### Elastic constant C13 and elastic constant C44 for crystals of three elements, as calculated

For 13 crystals of three elements, the table gives the elastic constant C13 and elastic constant C44. These are calculated values, obtained with optB88-vdW in CP2K.

```
crystal           C13 (GPa)  C44 (GPa)
Al2PN (P3m1)           55.7      55.55
Ba2ZrO4 (I4/mmm)       64.3      39.33
CsBiS2 (R-3m)          29.0      27.72
InCuTe2 (I-42d)        35.6      23.35
KLaTe2 (R-3m)          17.0      19.47
ReTeS (R3m)            33.7      16.10
WTeS (P6_3mc)          12.0      15.26
Y2Ge2Te5 (P-3m1)       17.7      14.91
KCuF2 (P4/mmm)         31.3      13.99
MoTeSe (P6_3mc)        12.3      12.29
HfSnS4 (P-3m1)         12.5      10.27
Rb2PtH4 (I4/mmm)       12.3       9.01
Ge3I5Br (P3m1)          9.4       5.43
```

The elastic constant C44 is highest for Al2PN, at 55.55 GPa, and lowest for Ge3I5Br, at 5.43 GPa. In most of the table, the elastic constant C44 grows with the elastic constant C13, so that a higher elastic constant C13 tends to come with a higher elastic constant C44. KCuF2 and KLaTe2 go against this. Although KCuF2 has the higher elastic constant C13 of the two (31.3 GPa and 17.0 GPa), its elastic constant C44 of 13.99 GPa is lower than the 19.47 GPa of KLaTe2. Likewise, HfSnS4 has a higher elastic constant C13 than WTeS (12.5 GPa and 12.0 GPa), while its elastic constant C44 is lower: 10.27 GPa for HfSnS4 and 15.26 GPa for WTeS.